### A table of band gap, ionisation energy and electron affinity for films that contain germanium

I calculated the band gap, ionisation energy and electron affinity of 8 films that contain germanium with PBEsol. The program used was GPAW. The results are collected in the table. The crystal structures had been relaxed with PBE before these calculations.

```
crystal	crystal structure	film	band gap (eV)	ionisation energy (eV)	electron affinity (eV)
MgGeP2(110)	I-42d	8.2 Å	0.98	5.4	4.4
Si5Ge(100)	Imm2	7.8 Å, H-capped	1.19	4.6	3.4
SiGe6(100)	C2/m	16.3 Å, H-capped	0.52	4.4	3.9
GeSn2Te2Se(11-20)	P3m1	4.3 Å	0.99	4.7	3.8
Sc2GeTe4(100)	I-4m2	5.9 Å	0.90	5.1	4.2
GeSnTeSe(11-20)	R3m	8.5 Å	0.73	4.8	4.1
GeO2(010)	Pbcn	5.4 Å	1.51	7.8	6.2
ZrGeO4(100)	I-4m2	5.8 Å	2.50	6.4	3.9
```

Crystals with a larger electron affinity tend to have a higher ionisation energy as well. This is a general trend and not a strict rule. The trend does not hold for Sc2GeTe4(100) and ZrGeO4(100). Sc2GeTe4(100) has an electron affinity of 4.2 eV, while ZrGeO4(100) has 3.9 eV. However, Sc2GeTe4(100) has an ionisation energy of 5.1 eV, which is lower than the 6.4 eV of ZrGeO4(100). GeO2(010) has an electron affinity of 6.2 eV. This is the largest electron affinity in the table. Si5Ge(100) has the smallest electron affinity, at 3.4 eV.